Density and volume per atom in crystals that contain silicon

Listed here are 14 crystals that contain silicon with their density and volume per atom, as calculated with r2SCAN in the unnamed plane-wave code. Unlike the other columns, the mean atomic mass comes from the formula and not from any calculation.

| crystal | structure | mean atomic mass (u) | density (g/cm³) | volume per atom (Å³) |
|---|---|---|---|---|
| SiC | Pmma | 20 | 3.1 | 10.7 |
| NiSi2 | fluorite | 38 | 4.9 | 13.0 |
| SiO2 | P6_222 | 20 | 2.4 | 13.6 |
| Mo3Si | Cu3Au type | 79 | 8.8 | 14.8 |
| SiO2 | P2_13 | 20 | 2.2 | 14.9 |
| SiO2 | R32 | 20 | 2.1 | 15.9 |
| HfSi2 | Cmcm | 78 | 8.0 | 16.2 |
| W3Si | Im-3m | 145 | 13.9 | 17.4 |
| Hf2Si | antifluorite | 128 | 10.3 | 20.6 |
| CdSiP2 | I-42d | 51 | 4.0 | 21.2 |
| ZrSi2 | rutile | 49 | 3.4 | 23.7 |
| SiSb2 | P4_2/nmc | 91 | 5.4 | 28.0 |
| CrSiTe3 | R-3 | 93 | 5.2 | 29.3 |
| SiTe2 | CdI2 type | 94 | 5.3 | 29.5 |

Of the crystals listed, SiTe2 has the largest volume per atom, 29.5 Å³, and SiC the smallest, 10.7 Å³. A larger volume per atom mostly goes with a higher mean atomic mass in this table. Compare SiSb2 and W3Si. Although the volume per atom of SiSb2 (28.0 Å³) is larger than that of W3Si (17.4 Å³), the mean atomic mass of SiSb2 (91 u) is lower than that of W3Si (145 u). Another case that does not fit is ZrSi2 compared with Mo3Si. With 23.7 Å³ against 14.8 Å³, ZrSi2 has the larger volume per atom, and still its mean atomic mass of 49 u is lower than the 79 u I obtain for Mo3Si. The volume per atom hardly differs between Mo3Si (14.8 Å³) and SiO2 (P2_13) (14.9 Å³), yet the mean atomic mass does: 79 u against 20 u. Taking only the 3 crystals that contain oxygen, I get a mean volume per atom of 14.8 Å³. For the rest the mean is 20.4 Å³.